## Calculated substitution energy and distance to the site's neighbours for zirconium-doped crystals

The table lists substitution energy and distance to the site's neighbours for 17 zirconium-doped crystals, all calculated at the PBEsol level with the unnamed plane-wave code.

\begin{tabular}{lrrrr}
\hline
crystal & crystal structure & defect & substitution energy (eV) & mean distance to neighbours (Å) \\
\hline
LaBi2 & Cmce & Zr-doped, cell of 24 atoms & 1.74 & 3.2656 \\
ThCr2Si2 & I4/mmm & Zr-doped, cell of 25 atoms & 0.44 & 3.1413 \\
ScAl2 & cubic Laves & Zr-doped, cell of 24 atoms & -0.19 & 3.1398 \\
Sc6InCd & P-6m2 & Zr-doped, cell of 24 atoms & 0.19 & 3.1353 \\
Ta3Au & Pm-3n & Zr-doped, cell of 32 atoms & -0.36 & 3.0410 \\
Ti & hcp & Zr-doped, cell of 36 atoms & 0.22 & 2.9269 \\
Nb & bcc & Zr-doped, cell of 32 atoms & 0.31 & 2.8901 \\
TiIr3 & Cu3Au type & Zr-doped, cell of 32 atoms & 0.12 & 2.7620 \\
LaAlO3 & R-3c & Zr-doped, cell of 40 atoms & 3.29 & 2.6061 \\
TaP & I4\_1md & Zr-doped, cell of 36 atoms & -0.44 & 2.5620 \\
Cu2ZnSnSe4 & I-4 & Zr-doped, cell of 40 atoms & -1.77 & 2.5516 \\
TaVC2 & R-3m & Zr-doped, cell of 28 atoms & -0.25 & 2.2374 \\
SrHfO3 & Pnma & Zr-doped, cell of 40 atoms & 0.23 & 2.0892 \\
BaRuO3 & P6\_3/mmc & Zr-doped, cell of 40 atoms & -6.69 & 2.0813 \\
GdO & zinc blende & Zr-doped, cell of 32 atoms & 0.72 & 2.0699 \\
IrO2 & P4\_2/mnm & Zr-doped, cell of 24 atoms & -6.59 & 2.0515 \\
Sc3Zn2InO8 & Cm & Zr-doped, cell of 28 atoms & 1.45 & 2.0241 \\
\hline
\end{tabular}

Plotted against each other, substitution energy and distance to the site's neighbours show no clear pattern for these crystals. Mean distance to the site's neighbours: 2.1537 Å for the 6 crystals that contain oxygen, 2.8775 Å for all others. Between Zr-doped Sc3Zn2InO8 (2.0241 Å) and Zr-doped LaBi2 (3.2656 Å) lies the whole spread of distance to the site's neighbours in this table.